## Computed lattice parameter a and effective electron mass for crystals of space group R3 that contain oxygen

Calculated lattice parameter a and effective electron mass for 11 crystals of space group R3 that contain oxygen follow. Method: PBE, program: SIESTA 5.4.2.

\begin{tabular}{lrr}
\hline
crystal & a (Å) & electron mass (mₑ) \\
\hline
Sc2AlInO6 & 5.303 & 0.501 \\
Mg2GeSnO6 & 5.223 & 0.305 \\
Ga3InO6 & 5.231 & 0.171 \\
MgTiCdSnO6 & 5.385 & 0.382 \\
LuAlGa2O6 & 5.212 & 0.299 \\
Y3AlO6 & 5.582 & 0.520 \\
ZnCdSiGeO6 & 5.143 & 0.224 \\
ScAlIn2O6 & 5.355 & 0.311 \\
ScAlGa2O6 & 5.118 & 0.356 \\
ScGa3O6 & 5.166 & 0.300 \\
Sc2AlBiO6 & 5.418 & 0.918 \\
\hline
\end{tabular}

- The table shows a tendency for effective electron mass to follow lattice parameter a. Crystals with a larger lattice parameter a mostly have a larger effective electron mass.
- Compare Ga3InO6 and ScAlGa2O6: lattice parameter a is 5.231 Å and 5.118 Å, effective electron mass is 0.171 mₑ and 0.356 mₑ. So Ga3InO6 has the larger lattice parameter a but the smaller effective electron mass.
- Mean lattice parameter a: 5.182 Å for the 4 crystals that contain gallium, 5.344 Å for the rest.

Whether all of these crystals can be made is not settled by calculations of this kind. Some are known only on paper.